The following table collects calculated values of the layer spacing and density of states near the Fermi level for 12 sheets that contain tellurium. Each value was obtained with PBE+D3(BJ), as implemented in GPAW.

| crystal | form | layer spacing (Å) | DOS within 0.2 eV of the Fermi level (states/eV per atom) |
|---|---|---|---|
| BeSiTeC | 4 layers | 6.2863 | 0.196 |
| HfTeS | parallel, Te over Hf | 6.3722 | 0.215 |
| Pt2TeSe2S | 2 layers | 9.6852 | 0.254 |
| ZrTeSe | turned 180°, Se over Se | 6.5111 | 0.266 |
| HfTe2 | 5 layers | 6.5926 | 0.288 |
| B2TeS2 | parallel, S over S | 10.0066 | 0.289 |
| ZrTe2 | turned 180°, Te over Te | 7.3463 | 0.307 |
| In2Te3 | 3 layers | 9.3825 | 0.318 |
| SnTeS | 3 layers | 6.1109 | 0.358 |
| Ge2P2Te | parallel, P over Ge | 10.4737 | 0.386 |
| TiTeSe | 2 layers | 6.2597 | 0.425 |
| VTe2 | turned 180°, Te over Te | 7.3755 | 0.632 |

The density of states near the Fermi level does not follow the layer spacing in any evident way. The layer spacing ranges from 6.1109 Å for SnTeS to 10.4737 Å for Ge2P2Te. With layer spacings of 6.2863 Å and 6.2597 Å, BeSiTeC and TiTeSe are close in layer spacing. In density of states near the Fermi level they are far apart, at 0.196 states/eV per atom and 0.425 states/eV per atom.